## Scandium vacancies in crystals that contain nitrogen, calculated maximum shift of a host atom and outward shift of the neighbours

This table gives 12 scandium vacancies in crystals that contain nitrogen with their maximum shift of a host atom and outward shift of the neighbours, calculated in UPET 0.3.1 with PET-OMat-S.

```
crystal,crystal structure,defect,max. shift of a host atom (Å),mean outward shift of neighbours (Å)
YScInN3,I4mm,"Sc vacancy, cell of 29 atoms",0.383,0.24
Sc2GaN3,P3m1,"Sc vacancy (site 1 of 4), cell of 35 atoms",0.336,0.27
YSc3In2N6,Pmm2,"Sc vacancy (site 1 of 3), cell of 23 atoms",0.261,0.20
YSc2Al2N5,C2/m,"Sc vacancy, cell of 29 atoms",0.241,0.14
YSc3InN5,Cm,"Sc vacancy (site 3 of 3), cell of 29 atoms",0.229,0.18
Sc4AlInN6,C2/m,"Sc vacancy (site 2 of 2), cell of 47 atoms",0.207,0.16
Y2ScAlN4,R3m,"Sc vacancy (site 2 of 2), cell of 47 atoms",0.196,0.18
Y2Sc3N5,R-3m,"Sc vacancy (site 1 of 2), cell of 29 atoms",0.185,0.18
ScInN2,C2/m,"Sc vacancy (site 2 of 2), cell of 23 atoms",0.161,0.16
Sc2AlN3,P2/m,"Sc vacancy (site 3 of 3), cell of 23 atoms",0.144,0.07
Sc5InN6,P2/m,"Sc vacancy (site 2 of 3), cell of 23 atoms",0.130,0.12
Sc3Al2N5,R-3m,"Sc vacancy (site 2 of 2), cell of 39 atoms",0.102,0.09
```

Maximum shift of a host atom is largest for the Sc vacancy in YScInN3 (0.383 Å) and smallest for the Sc vacancy in Sc3Al2N5 (0.102 Å). On the whole, outward shift of the neighbours follows maximum shift of a host atom: the larger the maximum shift of a host atom, the larger the outward shift of the neighbours, with exceptions. The Sc vacancy in YSc2Al2N5 and the Sc vacancy in Y2Sc3N5 go against this: the Sc vacancy in YSc2Al2N5 has the larger maximum shift of a host atom (0.241 Å against 0.185 Å) but the smaller outward shift of the neighbours (0.14 Å against 0.18 Å).